# Calculated defect formation energy and maximum shift of a host atom in point defects in crystals that contain gallium

This table covers 10 point defects in crystals that contain gallium. For each crystal it gives defect formation energy and maximum shift of a host atom, as calculated with PBE in VASP 6.6.1.

| crystal | crystal structure | defect | defect formation energy (eV) | max. shift of a host atom (Å) |
|---|---|---|---|---|
| AlGaIn2O6 | P-6m2 | In vacancy, cell of 29 atoms | 8.341 | 0.3 |
| Al2GaInN4 | Pm | Ga vacancy, cell of 31 atoms | 6.991 | 0.3 |
| Ga2CO | P3m1 | O vacancy, cell of 35 atoms | 4.271 | 0.1 |
| AlGaInN3 | P3m1 | N vacancy (next to 3 Al and 1 In), cell of 35 atoms | 3.971 | 0.3 |
| AlGa3As3P | Amm2 | Al vacancy, cell of 31 atoms | 3.482 | 0.3 |
| YScGaN3 | P3m1 | N vacancy (next to 3 Ga and 3 Y), −3% biaxial strain in the (0001) plane, cell of 23 atoms | 2.182 | 0.1 |
| Ga2In2AsP3 | R3m | As vacancy, cell of 31 atoms | 1.816 | 0.4 |
| GaP | zinc blende | Ga-on-P antisite, cell of 32 atoms | 1.805 | 0.1 |
| GaIn5N6 | P3m1 | N vacancy (site 2 of 6), cell of 35 atoms | 1.308 | 0.1 |
| Al5GaAs2N4 | P3m1 | As vacancy (site 1 of 2), cell of 35 atoms | -0.461 | 0.4 |

Of the crystals in the table, the In vacancy in AlGaIn2O6 has the highest defect formation energy, at 8.341 eV. The lowest defect formation energy belongs to the As vacancy in Al5GaAs2N4, at -0.461 eV. No clear link between the maximum shift of a host atom and the defect formation energy appears in these data. The 3 crystals that contain arsenic have a mean defect formation energy of 1.612 eV. For the others the mean is 4.124 eV.